I used Quantum ESPRESSO with PBE to calculate the substitution energy and maximum gap near the Fermi level of 10 gallium-doped crystals that contain nitrogen. The table collects the results.

| crystal | crystal structure | defect | substitution energy (eV) | max. gap near the Fermi level (eV) |
|---|---|---|---|---|
| YSc2InN4 | I4/mmm | Ga-doped, cell of 32 atoms | 4.13 | 0.9 |
| Si2N2O | Cmc2_1 | Ga-doped, cell of 30 atoms | 4.10 | 4.6 |
| Si3N4 | P31c | Ga-doped, cell of 28 atoms | 3.78 | 4.7 |
| Si5GeN8 | I-4 | Ga-doped, cell of 28 atoms | 3.01 | 3.4 |
| AlN | rock salt | Ga-doped, cell of 54 atoms | 2.78 | 4.2 |
| Sc2AlInN4 | C2/m | Ga-doped, cell of 32 atoms | 2.05 | 1.7 |
| Si3Ge3N8 | R-3m | Ga-doped, cell of 28 atoms | 0.86 | 1.5 |
| Si2GeN4 | Cc | Ga-doped, cell of 28 atoms | 0.69 | 3.3 |
| Ge2SiN4 | Cc | Ga-doped, cell of 28 atoms | 0.54 | 2.4 |
| Al3InN4 | P-43m | Ga-doped, cell of 32 atoms | -1.52 | 2.5 |

The maximum gap near the Fermi level of Ga-doped Si3N4, 4.7 eV, is the largest in the table, and that of Ga-doped YSc2InN4, 0.9 eV, is the smallest. There is no clear tendency linking the maximum gap near the Fermi level with the substitution energy among these crystals.